**Values of density, volume per atom and formation energy in crystals that contain titanium**

Calculations with PBEsol, run in VASP, provide the density, volume per atom and formation energy of the 9 crystals that contain titanium below.

\begin{tabular}{lrrrr}
\hline
crystal & structure & density (g/cm³) & volume per atom (Å³) & formation energy (eV/atom) \\
\hline
TiV & I4\_1/amd & 5.6 & 14.56 & 0.1163 \\
TiCr2 & cubic Laves & 6.5 & 12.95 & -0.1165 \\
HfTiW2Si8 & Amm2 & 7.9 & 14.37 & -0.3290 \\
Ti5W3C4 & R3m & 9.2 & 12.57 & -0.4382 \\
Ti2SiGe3 & Pc & 6.3 & 15.06 & -0.5448 \\
TiAl3Ni4 & Im-3m & 6.2 & 12.10 & -0.6036 \\
TiNb2C3 & Immm & 7.0 & 10.66 & -0.7657 \\
Zr2TiMoB8 & Pmmm & 6.2 & 9.25 & -0.9134 \\
Hf3Ti2MoN6 & C2/m & 10.7 & 10.49 & -1.6952 \\
\hline
\end{tabular}

At 15.06 Å³, the volume per atom of Ti2SiGe3 is the largest in the table. The smallest volume per atom belongs to Zr2TiMoB8, with 9.25 Å³. In most pairs of crystals, the one with the larger volume per atom also has the higher formation energy.

One exception involves Ti2SiGe3 and TiCr2. The volume per atom of Ti2SiGe3 (15.06 Å³) exceeds that of TiCr2 (12.95 Å³), while its formation energy (-0.5448 eV/atom) is lower than that of TiCr2 (-0.1165 eV/atom). The volume per atom hardly differs between TiNb2C3 and Hf3Ti2MoN6, at 10.66 Å³ and 10.49 Å³, while the formation energy differs clearly, at -0.7657 eV/atom and -1.6952 eV/atom. The calculations leave open whether all of these crystals can be made, and some of them exist only on paper.